# Films with (11-20) faces that contain phosphorus, calculated surface energy and work function

Each row gives surface energy and work function for one of 10 films with (11-20) faces that contain phosphorus. The values come from PBE calculations in VASP 6.6.1.

| crystal | crystal structure | film | surface energy (J/m²) | work function (eV) |
|---|---|---|---|---|
| ZnSiP2(11-20) | P3m1 | 5.7 Å | 0.549 | 5.421 |
| B2SbP(11-20) | P3m1 | 5.2 Å | 0.927 | 5.351 |
| Co2PBr(11-20) | P-6m2 | 6.5 Å | 0.532 | 5.184 |
| CdSnP2(11-20) | R3m | 6.3 Å | 0.508 | 5.097 |
| VCoP2(11-20) | P6_3/mmc | 4.9 Å | 1.809 | 4.893 |
| Ga2SbP(11-20) | R-3m | 3.7 Å | 0.374 | 4.845 |
| VP(11-20) | NiAs type | 11.0 Å | 1.925 | 4.490 |
| Ti2PBr(11-20) | P-6m2 | 5.1 Å | 0.803 | 4.315 |
| CaGa2P2(11-20) | P6_3/mmc | 5.8 Å | 0.883 | 4.240 |
| BaAl2P2(11-20) | P6_3/mmc | 6.0 Å | 0.698 | 3.296 |

For ZnSiP2(11-20) the work function is 5.421 eV, the largest value here. For BaAl2P2(11-20) it is 3.296 eV, the smallest value. In this table the surface energy and the work function show no clear relation.